## Elastic constant C44 and mean nearest-neighbour distance of crystals that contain phosphorus

The table below lists the elastic constant C44 and mean nearest-neighbour distance of 10 crystals that contain phosphorus, calculated with MACE-MPA-0 in MACE.

\begin{tabular}{lrrr}
\hline
crystal & structure & C44 (GPa) & mean nearest-neighbour distance (Å) \\
\hline
SrLi2MgAsPO8 & P3 & 48.51 & 1.79 \\
Al4GaP5 & I-4m2 & 60.44 & 2.38 \\
FeMoBiP & P3m1 & 32.87 & 2.46 \\
RbMg4As2P & P4/mmm & 7.33 & 2.78 \\
NbP & rock salt & 40.81 & 2.48 \\
ErP2 & P6/mmm & 38.23 & 2.59 \\
Al3In3AsP5 & P3m1 & 30.39 & 2.46 \\
Ba2ZrHfP4 & P4mm & 9.82 & 2.68 \\
Ga8PN7 & Fm-3m & 109.65 & 2.17 \\
Li3Ag3AsP & P3m1 & 14.48 & 2.62 \\
\hline
\end{tabular}

The elastic constant C44 ranged from 7.33 GPa for RbMg4As2P to 109.65 GPa for Ga8PN7. The elastic constant C44 and the mean nearest-neighbour distance mostly moved in opposite directions: where the elastic constant C44 was higher, the mean nearest-neighbour distance was usually smaller. Comparing ErP2 with Al3In3AsP5 gave an exception. ErP2 had a higher elastic constant C44, 38.23 GPa against 30.39 GPa, and still a mean nearest-neighbour distance that was larger, 2.59 Å against 2.46 Å. The calculations did not establish that every crystal here can be made. Several are so far only on paper.